**Maximum atomic spin moment and gap between filled and empty levels computed for point defects in crystals that contain germanium**

The table lists the maximum atomic spin moment and gap between filled and empty levels of 10 point defects in crystals that contain germanium, as calculated with HSEsol in VASP 6.6.1. The calculations were based on structures previously relaxed with PBE.

```
crystal     crystal structure                                      defect  max. spin moment of an atom (μB)  gap between filled and empty levels (eV)
Ge2SeS                      –                             12.5% Sb, sheet                             0.138                                       0.0
SiGeSnN4                   Pm                  Al-doped, cell of 28 atoms                             0.290                                       0.0
Si2Ge3SnN8                 Pm  Ge vacancy (site 2 of 3), cell of 27 atoms                             0.665                                       0.0
SiGe                    P-6m2                  Mn-doped, cell of 36 atoms                             3.805                                       0.3
Si3GeC4                 P-43m                  Li-doped, cell of 32 atoms                             0.306                                       0.8
Mg2GeSnO6                  R3                  Bi-doped, cell of 40 atoms                             0.181                                       1.1
Mg2SiGeN4                  Pc   N vacancy (site 3 of 4), cell of 31 atoms                             0.150                                       1.1
Si2GeN4                    Cc                Ge vacancy, cell of 27 atoms                             0.558                                       1.2
GeSnO4                   Cmmm                  Cr-doped, cell of 24 atoms                             2.089                                       1.9
Ge3N4                  P6_3/m                   C-doped, cell of 28 atoms                             0.415                                       1.9
```

For these crystals, the maximum atomic spin moment shows no clear dependence on the gap between filled and empty levels.